# Band gaps calculated for crystals that contain aluminium

Using GPAW with HSE06@PBE, we calculated the band gaps of 8 crystals that contain aluminium. The table summarizes the values. The crystal structures had been relaxed with r2SCAN before these calculations were run. Unlike the other columns, the mean atomic mass comes from the formula alone, not from the calculations.

| crystal | band gap (eV) | mean atomic mass (u) |
|---|---|---|
| MgAl2N2F2 (F-43m) | 2.371 | 21 |
| Lu3Al4InO12 (R3) | 5.022 | 47 |
| Al2BP3 (P3m1) | 1.726 | 26 |
| Al2Ga3Sb5 (Imm2) | 1.137 | 87 |
| Cs2Al2As2O7 (Imm2) | 4.829 | 45 |
| LaAlO3 (R3m) | 4.954 | 43 |
| Al5In3Sb8 (P3m1) | 0.879 | 91 |
| La3Al4BiO12 (Im-3m) | 5.740 | 46 |

Of the crystals in the table, La3Al4BiO12 has the largest band gap, at 5.740 eV, and Al5In3Sb8 has the smallest, at 0.879 eV. No consistent pattern links the band gap to the mean atomic mass here. Averaged over the 4 crystals that contain oxygen, the band gap is 5.136 eV, compared with 1.528 eV for the rest.